### Mean nearest-neighbour distance, shear modulus and elastic constant C11 of crystals with the Heusler structure

The table that follows gathers 15 crystals with the Heusler structure together with their mean nearest-neighbour distance, shear modulus and elastic constant C11. The values are not measured but calculated, with PBE as implemented in VASP 6.6.1.

\begin{tabular}{lrrr}
\hline
crystal & mean nearest-neighbour distance (Å) & shear modulus (GPa) & C11 (GPa) \\
\hline
Li2CdPb & 2.97 & 16.7 & 41.6 \\
Li2LaCd & 3.12 & 8.6 & 44.5 \\
PrMg2Cd & 3.17 & 17.9 & 54.1 \\
Li2AgAu & 2.72 & 15.2 & 55.5 \\
AgAuPb2 & 3.17 & 6.3 & 60.9 \\
Li2LaAl & 3.02 & 25.2 & 72.1 \\
Li2LaPb & 3.09 & 24.6 & 77.5 \\
LiCd2Ru & 2.81 & 31.6 & 103.1 \\
LiMgPd2 & 2.68 & 34.7 & 112.0 \\
MnNi2Sn & 2.62 & 38.6 & 155.9 \\
TiAl2Pt & 2.70 & 53.7 & 182.9 \\
Ti2NbPt & 2.75 & 66.2 & 279.0 \\
TiNbRu2 & 2.71 & 67.8 & 297.0 \\
Al2FeCo & 2.48 & 119.6 & 305.0 \\
TaAlFe2 & 2.56 & 139.8 & 408.9 \\
\hline
\end{tabular}

There is a tendency, though not a strict one, for the shear modulus to decrease as the mean nearest-neighbour distance increases. I note an exception in Li2LaAl and Li2AgAu. Although Li2LaAl has a larger mean nearest-neighbour distance (3.02 Å) than Li2AgAu (2.72 Å), its shear modulus of 25.2 GPa is higher than the 15.2 GPa found for Li2AgAu.